**Density of states near the Fermi level and defect formation energy for a set of hydrogen interstitials**

For 10 hydrogen interstitials, the density of states near the Fermi level and defect formation energy were calculated with PBE, using VASP. The values are given in the table below.

```json
[
  {"crystal": "NbN", "crystal structure": "NiAs type", "defect": "H interstitial, cell of 37 atoms", "DOS within 0.4 eV of the Fermi level (states/eV per atom)": 0.18, "defect formation energy (eV)": 1.24},
  {"crystal": "OsB2", "crystal structure": "Pmmn", "defect": "H interstitial, cell of 25 atoms", "DOS within 0.4 eV of the Fermi level (states/eV per atom)": 0.24, "defect formation energy (eV)": 1.78},
  {"crystal": "TiCoNiSi6", "crystal structure": "P3m1", "defect": "H interstitial, cell of 37 atoms", "DOS within 0.4 eV of the Fermi level (states/eV per atom)": 0.30, "defect formation energy (eV)": 0.46},
  {"crystal": "TaGe2", "crystal structure": "P6_222", "defect": "H interstitial, cell of 28 atoms", "DOS within 0.4 eV of the Fermi level (states/eV per atom)": 0.33, "defect formation energy (eV)": 0.91},
  {"crystal": "TiN", "crystal structure": "rock salt", "defect": "H interstitial, cell of 33 atoms", "DOS within 0.4 eV of the Fermi level (states/eV per atom)": 0.40, "defect formation energy (eV)": 2.40},
  {"crystal": "NbW2", "crystal structure": "I4/mmm", "defect": "H interstitial, −1.6% biaxial strain in the (001) plane, cell of 28 atoms", "DOS within 0.4 eV of the Fermi level (states/eV per atom)": 0.41, "defect formation energy (eV)": 0.25},
  {"crystal": "Ti2AlN", "crystal structure": "P6_3/mmc", "defect": "H interstitial, cell of 33 atoms", "DOS within 0.4 eV of the Fermi level (states/eV per atom)": 0.44, "defect formation energy (eV)": 0.12},
  {"crystal": "AlMo3", "crystal structure": "Pm-3n", "defect": "H interstitial, cell of 33 atoms", "DOS within 0.4 eV of the Fermi level (states/eV per atom)": 0.45, "defect formation energy (eV)": 0.45},
  {"crystal": "TaW2N3", "crystal structure": "P-6m2", "defect": "H interstitial, cell of 25 atoms", "DOS within 0.4 eV of the Fermi level (states/eV per atom)": 0.46, "defect formation energy (eV)": 1.70},
  {"crystal": "TiTaSi2", "crystal structure": "R-3m", "defect": "H interstitial, cell of 29 atoms", "DOS within 0.4 eV of the Fermi level (states/eV per atom)": 0.57, "defect formation energy (eV)": 0.97}
]
```

In this set, the defect formation energy is highest for the H interstitial in TiN and lowest for the H interstitial in Ti2AlN, with values of 2.40 eV and 0.12 eV. The defect formation energy and the density of states near the Fermi level do not appear to be related in any clear way here. The defects are neutral, and their energies refer to atoms exchanged with the pure elements.